Listed below are 8 point defects in crystals that contain nickel with their change in volume per atom and density of states near the Fermi level, as obtained from PBE calculations in VASP.

```json
[
  {"crystal": "TiAlCoNi", "crystal structure": "P4mm", "defect": "25% W", "change in volume (%)": -1.70, "DOS within 0.4 eV of the Fermi level (states/eV per atom)": 0.807},
  {"crystal": "FeNiPt2", "crystal structure": "P4/mmm", "defect": "25% Cu", "change in volume (%)": -0.49, "DOS within 0.4 eV of the Fermi level (states/eV per atom)": 0.863},
  {"crystal": "AlNi", "crystal structure": "R-3m", "defect": "Co-doped, cell of 32 atoms", "change in volume (%)": -0.14, "DOS within 0.4 eV of the Fermi level (states/eV per atom)": 0.549},
  {"crystal": "Co3Ni2Cu", "crystal structure": "P-3m1", "defect": "16.7% Fe", "change in volume (%)": 0.68, "DOS within 0.4 eV of the Fermi level (states/eV per atom)": 1.069},
  {"crystal": "LiNiO2", "crystal structure": "I4_1/amd", "defect": "Mg-doped, cell of 32 atoms", "change in volume (%)": 1.30, "DOS within 0.4 eV of the Fermi level (states/eV per atom)": 0.373},
  {"crystal": "NiPt3Si4", "crystal structure": "Pm", "defect": "16.7% Ga", "change in volume (%)": 1.49, "DOS within 0.4 eV of the Fermi level (states/eV per atom)": 0.363},
  {"crystal": "CoNi3Si4", "crystal structure": "R3", "defect": "Pt-doped, cell of 32 atoms", "change in volume (%)": 2.40, "DOS within 0.4 eV of the Fermi level (states/eV per atom)": 0.358},
  {"crystal": "Ni3PdSi4", "crystal structure": "Pm", "defect": "16.7% Pt", "change in volume (%)": 3.18, "DOS within 0.4 eV of the Fermi level (states/eV per atom)": 0.312}
]
```

The change in volume per atom is largest for Ni3PdSi4 with 16.7% Pt (3.18 %) and smallest for TiAlCoNi with 25% W (-1.70 %). Where the change in volume per atom is larger, the density of states near the Fermi level is mostly lower. Against the trend, Co3Ni2Cu with 16.7% Fe, although its change in volume per atom (0.68 %) is larger than that of TiAlCoNi with 25% W (-1.70 %), has a density of states near the Fermi level of 1.069 states/eV per atom, which is higher than the 0.807 states/eV per atom of TiAlCoNi with 25% W. For the 3 entries that contain silicon, the mean change in volume per atom is 2.36 %, compared with -0.07 % for all other entries.